Crystals that contain copper: calculated Fermi velocity and formation energy

The table below lists the Fermi velocity and formation energy of 10 crystals that contain copper, calculated with PBE+D3(BJ) in GPAW.

```
crystal  structure  mean Fermi velocity (×10⁵ m/s)  formation energy (eV/atom)
ScCuPCl        R3m                           2.493                      -0.732
CuCl2         R-3m                           1.447                      -0.513
Al3Cu        P-3m1                          10.021                      -0.026
CuSbSe2       P4mm                           9.213                      -0.018
AlCuO2      P4/mmm                           1.796                      -1.272
AlCuSeO       Pmm2                           3.725                      -0.703
LiLuCu2    Heusler                           5.432                      -0.059
InCuSeS       P3m1                           2.662                      -0.387
CuSe      wurtzite                           4.876                      -0.037
CuCl2     fluorite                           1.688                      -0.136
```

By and large, formation energy increases along with Fermi velocity across these crystals. Against the tendency, AlCuSeO shows a higher Fermi velocity than CuCl2 (fluorite) (3.725 ×10⁵ m/s vs. 1.688 ×10⁵ m/s), while its formation energy is lower (-0.703 eV/atom vs. -0.136 eV/atom).

Comparing ScCuPCl with CuCl2 (R-3m) gives another exception. The Fermi velocity is higher for ScCuPCl (2.493 ×10⁵ m/s, compared with 1.447 ×10⁵ m/s for CuCl2 (R-3m)), yet the formation energy of ScCuPCl is lower (-0.732 eV/atom, compared with -0.513 eV/atom for CuCl2 (R-3m)). Averaged over the 3 crystals that contain aluminium, the formation energy is -0.667 eV/atom, against -0.269 eV/atom for the rest. Formation energy ranges from -1.272 eV/atom for AlCuO2 up to -0.018 eV/atom for CuSbSe2.